**Calculated values of mean nearest-neighbour distance, maximum zone-centre phonon frequency without LO shift and elastic constant C44 for crystals of three elements**

We calculated the mean nearest-neighbour distance, maximum zone-centre phonon frequency without LO shift and elastic constant C44 of 15 crystals of three elements with GFN1-xTB, using tblite 0.8.0, and collect the results in the table below.

```
crystal            mean nearest-neighbour distance (Å)  max. phonon at Γ, no LO shift (cm⁻¹)  C44 (GPa)
B3PN2 (I-4m2)                                   1.6835                                 988.9     264.17
B6As5N (P31m)                                   1.8523                                 796.3     122.36
Si5PbN8 (I-4)                                   1.7901                                 884.6      97.00
HfSi5N8 (I-4)                                   1.7758                                 854.6      80.96
Si2PbN4 (I-42d)                                 1.8125                                 825.9      79.54
ZrSi5C6 (P31m)                                  1.9469                                 792.3      71.67
Ga7As2P5 (R3m)                                  2.4471                                 334.1      31.66
Al6AsP5 (R3)                                    2.3969                                 386.6      30.09
LiTi2Se4 (spinel)                               2.4291                                 386.6      28.43
AlGa4As5 (R3m)                                  2.4727                                 332.3      26.07
CuAg3Cl4 (R-3m)                                 2.7014                                 240.2      23.95
Si4Ge7Sn (P3m1)                                 2.4789                                 366.0      23.49
Ga2InAs3 (P3m1)                                 2.4821                                 245.9      20.09
SiGeSn2 (P-4m2)                                 2.6191                                 339.1      19.21
ScIn5N6 (P31m)                                  2.0739                                 542.9      18.42
```

With an elastic constant C44 of 264.17 GPa, B3PN2 stands at the upper end of the range, while ScIn5N6, at 18.42 GPa, marks the lower end. In general, the mean nearest-neighbour distance decreases as the elastic constant C44 increases, so that a higher elastic constant C44 mostly goes with a smaller mean nearest-neighbour distance. Comparing AlGa4As5 and ScIn5N6 shows a deviation from this behaviour, since AlGa4As5 combines a higher elastic constant C44 (26.07 GPa against 18.42 GPa) with a mean nearest-neighbour distance that is larger (2.4727 Å against 2.0739 Å). A mean elastic constant C44 of 110.41 GPa is found for the 6 crystals that contain nitrogen, and one of 30.52 GPa for all others.